**Crystals with the Heusler structure: lattice parameter a and Debye temperature**

The following 14 crystals with the Heusler structure are listed with their lattice parameter a and Debye temperature, as calculated with r2SCAN in the program VASP.

| crystal | a (Å) | elastic Debye temperature (K) |
|---|---|---|
| ZrGaCo2 | 6.0261 | 429.95 |
| AlGaCo2 | 5.6619 | 548.23 |
| LaTlHg2 | 7.5364 | 110.13 |
| ZrAlCu2 | 6.2036 | 382.22 |
| LaCdHg2 | 7.3911 | 145.12 |
| NbAlRu2 | 6.1554 | 519.17 |
| V2CrFe | 5.7307 | 585.94 |
| MgScAg2 | 6.7120 | 279.33 |
| MnCo2Sb | 5.9738 | 435.63 |
| MnGaCo2 | 5.6757 | 495.07 |
| ZrFe2Sn | 6.1992 | 482.45 |
| VAlFe2 | 5.6577 | 710.37 |
| MnCo2Si | 5.5854 | 613.20 |
| TiNbRu2 | 6.2319 | 399.86 |

On the whole, the crystals whose lattice parameter a is larger are those whose Debye temperature is lower. One counterexample is NbAlRu2, whose lattice parameter a of 6.1554 Å is larger than that of MnCo2Sb (5.9738 Å), although its Debye temperature, 519.17 K, is higher than the 435.63 K of MnCo2Sb.

Taking the 3 crystals that contain iron as a group, their mean Debye temperature is 592.92 K. The remaining crystals average 396.17 K. Of the crystals in the table, VAlFe2 has the highest Debye temperature at 710.37 K, and LaTlHg2 has the lowest, at 110.13 K.